Data set: crystals that contain sulfur and their formation energy, band gap and Debye temperature

Each row of the table is one of 10 crystals that contain sulfur. The columns give formation energy, band gap and Debye temperature, calculated with PBEsol and the program VASP.

```
crystal            formation energy (eV/atom)  band gap (eV)  elastic Debye temperature (K)
ZnHg3Se2S2 (P3m1)                      −0.279            0.0                         169.89
Sn4TeSeS6 (R3m)                        −0.361            0.2                         246.02
GaIn3S4 (Pm)                           −0.540            1.1                         245.39
AlGaIn2S6 (P-6m2)                      −0.637            0.3                         327.06
Be3HgSe2S2 (Pmm2)                      −0.690            1.4                         352.42
LiInS2 (P3m1)                          −0.858            0.6                         241.65
SnSO (P2_13)                           −0.889            0.2                         243.47
ZnBeS2 (Pmc2_1)                        −0.935            3.1                         474.37
Sr3PbS4 (Pm-3m)                        −1.792            1.4                         292.07
CaS (rock salt)                        −2.207            2.2                         462.78
```

The highest Debye temperature in the table belongs to ZnBeS2, at 474.37 K. The lowest belongs to ZnHg3Se2S2, at 169.89 K. Compare any two crystals in the table. In most cases, the one with the larger band gap also has the higher Debye temperature. LiInS2 and Sn4TeSeS6 run against this tendency. Although LiInS2 has the larger band gap (0.6 eV, compared with 0.2 eV for Sn4TeSeS6), its Debye temperature of 241.65 K is lower than the 246.02 K of Sn4TeSeS6.